Density, Fermi velocity and mean nearest-neighbour distance of crystals of space group P4/mmm

Using GPAW, the density, Fermi velocity and mean nearest-neighbour distance of the 7 crystals of space group P4/mmm collected in this table were computed with PBEsol. The column of mean atomic masses is derived from the formulas rather than computed.

| crystal | density (g/cm³) | mean Fermi velocity (×10⁵ m/s) | mean atomic mass (u) | mean nearest-neighbour distance (Å) |
|---|---|---|---|---|
| InCu2Sb | 8.5 | 9.8 | 91 | 2.88 |
| Al2Ru | 5.2 | 8.3 | 52 | 2.53 |
| ZrAlSiC | 4.3 | 5.7 | 40 | 2.40 |
| CsK | 1.6 | 4.9 | 86 | 4.84 |
| NbCo2Ir | 13.2 | 3.2 | 101 | 2.61 |
| HfCo2Si | 10.7 | 2.9 | 81 | 2.47 |
| BaPdO2 | 7.3 | 2.7 | 69 | 2.23 |

With 4.84 Å, CsK shows the largest mean nearest-neighbour distance in the table, while the smallest mean nearest-neighbour distance, 2.23 Å, belongs to BaPdO2. Moving to entries with a larger mean nearest-neighbour distance, one usually finds that the mean atomic mass is higher as well. This does not hold for CsK compared with NbCo2Ir. With a larger mean nearest-neighbour distance, 4.84 Å versus 2.61 Å, CsK nonetheless has a lower mean atomic mass, 86 u versus 101 u.